Crystals that contain copper: maximum zone-centre phonon frequency without LO shift, Drude plasma energy, bulk modulus and c-axis product of resistivity and mean free path

For 13 crystals that contain copper, the maximum zone-centre phonon frequency without LO shift, Drude plasma energy, bulk modulus and c-axis product of resistivity and mean free path were computed at the PBEsol level with VASP. The table gives the results.

```
crystal    structure  max. phonon at Γ, no LO shift (cm⁻¹)  Drude plasma energy (eV)  bulk modulus (GPa)  c-axis product of resistivity and mean free path (×10⁻¹⁶ Ω m²)
InCuAg2       P4/mmm                                176.66                     8.496                 111                                                             9.4
In4NiCu       P4/mmm                                195.00                     7.440                  83                                                            10.7
In2CuAg        P-3m1                                201.78                     8.401                  76                                                             8.8
InCuPd2       I4/mmm                                208.18                     6.916                 163                                                             7.5
SrZnCuGe2      I-4m2                                224.82                     4.774                  73                                                            21.8
CuAgRu          P3m1                                232.96                     6.277                 192                                                            10.4
Cu2AgSb        P-6m2                                254.14                     7.619                 100                                                             7.4
Co2CuAg        P-6m2                                265.33                     6.341                 171                                                            11.7
TiNbCu        P4/nmm                                271.94                     5.133                 153                                                            15.9
TiAlCu          I4mm                                304.60                     3.780                 133                                                            10.9
TaAlCoCu        P4mm                                324.78                     4.573                 188                                                            27.4
NbAlCoCu        P4mm                                329.81                     4.689                 180                                                            27.5
AlCuIr2         P3m1                                345.43                     4.837                 240                                                            12.7
```

Of all entries, AlCuIr2 has the highest bulk modulus, 240 GPa, and SrZnCuGe2 the lowest, 73 GPa. The table shows a tendency for the bulk modulus to rise along with the maximum zone-centre phonon frequency without LO shift. SrZnCuGe2 and InCuAg2 go against this tendency. SrZnCuGe2 has the higher maximum zone-centre phonon frequency without LO shift (224.82 cm⁻¹ against 176.66 cm⁻¹), yet its bulk modulus, 73 GPa, is lower than that of InCuAg2, 111 GPa. Among the 4 crystals that contain aluminium, the bulk modulus averages 185 GPa. Outside this group the average is 125 GPa.